Comparison of volume per atom, density of states near the Fermi level and density across crystals that contain hafnium

This table collects the volume per atom, density of states near the Fermi level and density of 7 crystals that contain hafnium. The values come from PBEsol calculations carried out in CP2K 2026.2. The mean atomic mass follows directly from each formula and is not a calculated quantity.

| crystal | mean atomic mass (u) | volume per atom (Å³) | DOS within 0.2 eV of the Fermi level (states/eV per atom) | density (g/cm³) |
|---|---|---|---|---|
| Hf2N (rutile) | 123.66 | 15.06 | 0.390 | 13.6 |
| Hf3InN4 (Pm-3m) | 88.29 | 11.82 | 0.265 | 12.4 |
| ZrHf3N4 (Pm-3m) | 85.34 | 11.48 | 0.304 | 12.3 |
| HfAl2W3C2 (P3m1) | 101.00 | 13.75 | 0.402 | 12.2 |
| HfZn2Ge (P4/mmm) | 95.47 | 16.11 | 0.369 | 9.8 |
| ZrHfTi2N4 (P4/mmm) | 52.68 | 10.65 | 0.395 | 8.2 |
| Ba2HfVO6 (P4/mmm) | 60.01 | 13.26 | 0.250 | 7.5 |

Crystals with a higher density tend to have a higher mean atomic mass as well. An exception is Hf3InN4. With a higher density than HfAl2W3C2 (12.4 g/cm³ and 12.2 g/cm³), it has the lower mean atomic mass (88.29 u and 101.00 u). A further exception is ZrHf3N4, which has a higher density than HfZn2Ge (12.3 g/cm³ against 9.8 g/cm³), yet its mean atomic mass is lower: 85.34 u against 95.47 u. The lower density of HfZn2Ge follows from the room its atoms occupy, 16.11 Å³ per atom against 11.48 Å³ for ZrHf3N4. This outweighs their greater mass, since density is mean atomic mass divided by volume per atom. The density ranges from 7.5 g/cm³ for Ba2HfVO6 to 13.6 g/cm³ for Hf2N.